# Films that contain silicon and their ionisation energy and band gap

Here we look at 9 films that contain silicon. For each one, HSE06@PBE calculations in GPAW 26.7.0 gave the ionisation energy and band gap shown in the table. The structures used here come from an earlier relaxation with PBEsol, a different method.

| crystal | crystal structure | film | ionisation energy (eV) | band gap (eV) |
|---|---|---|---|---|
| SiO2(001) | rutile | 5.4 Å | 9.3 | 6.3 |
| Y2Si2O7(110) | C2/m | 10.7 Å | 7.6 | 5.9 |
| LiSiNO(100) | Pca2_1 | 7.8 Å | 7.0 | 5.0 |
| MgSiN2(100) | Pna2_1 | 13.2 Å | 5.7 | 3.6 |
| Si2Ge(11-20) | P3m1 | 3.9 Å, H-capped | 5.4 | 2.8 |
| SiGe5(010) | Imm2 | 6.0 Å, H-capped | 5.0 | 2.0 |
| Si5Ge(010) | Imm2 | 11.6 Å, H-capped | 4.9 | 1.6 |
| Si3GeSn2(010) | Imm2 | 8.3 Å, H-capped | 4.7 | 1.3 |
| Mg2Si(110) | antifluorite | 11.2 Å | 4.2 | 0.7 |

Try sorting by band gap and then by ionisation energy: both give exactly the same order. The 3 crystals that contain oxygen have a mean ionisation energy of 8.0 eV, the others one of 5.0 eV.